### Calculated density and volume per atom of crystals of space group P3m1

Listed here are the density and volume per atom of 6 crystals of space group P3m1, as obtained from PBE calculations run in the unnamed code. Unlike the other columns, the mean atomic mass is taken from the formula, not from the calculations.

```
crystal  density (g/cm³)  volume per atom (Å³)  mean atomic mass (u)
Hf2AlN3            8.694                  13.6                 71.00
Zn5BiO             7.560                  17.3                 78.84
Al3BiO3            4.849                  16.5                 48.27
Hf3SnS8            4.686                  26.9                 75.89
Mg5Te2             3.408                  26.2                 53.82
Al3BP4             2.403                  18.6                 26.96
```

There is a tendency for the volume per atom to be smaller when the density is higher. Compare Hf3SnS8 with Al3BP4. The density of Hf3SnS8 is higher (4.686 g/cm³ against 2.403 g/cm³), while its volume per atom is larger (26.9 Å³ against 18.6 Å³), contrary to the tendency.

Hf3SnS8 is denser than Al3BP4 even though it has the larger volume per atom. The reason is that its atoms are heavier on average, 75.89 u against 26.96 u, and density is the mean atomic mass divided by the volume per atom. The 3 crystals that contain aluminium have a mean volume per atom of 16.2 Å³. For the others, the mean is 23.5 Å³.